VASP calculations with G0W0@PBEsol gave the minimum direct gaps of the 10 crystals that contain gallium set out in the table. The geometries used here come from an earlier relaxation with r2SCAN. The column of mean atomic mass comes from the chemical formula, not from the calculations.

| crystal | minimum direct gap (eV) | mean atomic mass (u) |
|---|---|---|
| Cs2AlGaS4 (C2) | 4.975 | 61.3 |
| GaInSeS (Pmn2_1) | 2.312 | 73.9 |
| Al3GaAs3P (R3m) | 2.272 | 50.8 |
| AlGa2Ag3O6 (C2/m) | 2.259 | 48.8 |
| AlGaAsP (R3m) | 2.051 | 50.7 |
| AlGaIn2P4 (Cm) | 1.934 | 56.3 |
| GaAlAs2 (P3m1) | 1.741 | 61.6 |
| AlGa2As3 (I-4m2) | 1.683 | 65.2 |
| GaInS3 (R3c) | 1.080 | 56.1 |
| Al3GaSb2As2 (Pm) | 0.956 | 68.0 |

The largest minimum direct gap in the table belongs to Cs2AlGaS4 (4.975 eV), and the smallest to Al3GaSb2As2 (0.956 eV). As far as this table goes, knowing the minimum direct gap of a crystal tells one little about its mean atomic mass. Nearly matching minimum direct gap values, 2.312 eV for GaInSeS and 2.272 eV for Al3GaAs3P, sit alongside a clear difference in mean atomic mass, 73.9 u against 50.8 u.